Computed band gap and volume per atom of crystals of space group I4/mcm that contain oxygen

Each row holds one of 7 crystals of space group I4/mcm that contain oxygen. The columns give band gap and volume per atom. The values come from calculations with PBE in the unnamed plane-wave code.

| crystal | band gap (eV) | volume per atom (Å³) |
|---|---|---|
| MgO2 | 2.72 | 8.9 |
| HfO2 | 0.14 | 11.0 |
| SrTiO3 | 1.93 | 12.2 |
| Na4TiO3 | 0.00 | 12.7 |
| BaZrO3 | 3.23 | 15.1 |
| CaO | 2.37 | 18.8 |
| SrO3 | 0.00 | 21.9 |

Across this table, knowing the band gap of a crystal says little about its volume per atom.